Volume per atom, minimum direct gap, effective electron mass and formation energy for crystals of four elements

The table lists volume per atom, minimum direct gap, effective electron mass and formation energy for 9 crystals of four elements, calculated with r2SCAN+D3(BJ) in VASP.

<table>
<tr><th>crystal</th><th>volume per atom (Å³)</th><th>minimum direct gap (eV)</th><th>electron mass (mₑ)</th><th>formation energy (eV/atom)</th></tr>
<tr><td>GaIn5Te3Se3 (Cm)</td><td>32.0</td><td>0.764</td><td>0.112</td><td>-0.5376</td></tr>
<tr><td>GaInTeSe (P-6m2)</td><td>30.0</td><td>0.721</td><td>0.119</td><td>-0.5396</td></tr>
<tr><td>Ga3In3Te2Se4 (Cm)</td><td>29.3</td><td>0.904</td><td>0.137</td><td>-0.5551</td></tr>
<tr><td>K2Hg3Sn2S8 (C2)</td><td>27.3</td><td>2.242</td><td>0.366</td><td>-0.7071</td></tr>
<tr><td>HfSn2SeS5 (Cm)</td><td>23.5</td><td>1.449</td><td>0.695</td><td>-0.9423</td></tr>
<tr><td>K2SrH2Br2 (P4/mmm)</td><td>31.8</td><td>3.409</td><td>0.746</td><td>-1.3573</td></tr>
<tr><td>Zr2HfSnS8 (Cm)</td><td>22.8</td><td>1.279</td><td>0.581</td><td>-1.5248</td></tr>
<tr><td>Sc2CdSnO6 (P-3m1)</td><td>12.9</td><td>0.849</td><td>0.574</td><td>-2.5811</td></tr>
<tr><td>Li2MgZnF6 (P4/mmm)</td><td>11.8</td><td>6.313</td><td>0.622</td><td>-2.9836</td></tr>
</table>

A larger minimum direct gap tends to go with a larger effective electron mass. K2Hg3Sn2S8 and Zr2HfSnS8 break the pattern. The minimum direct gap of K2Hg3Sn2S8 is larger (2.242 eV against 1.279 eV), but its effective electron mass is smaller (0.366 mₑ against 0.581 mₑ). Averaged over the 4 crystals that contain selenium, the minimum direct gap is 0.960 eV. Over the remaining crystals it is 2.818 eV. Of all entries, Li2MgZnF6 has the largest minimum direct gap (6.313 eV) and GaInTeSe the smallest (0.721 eV).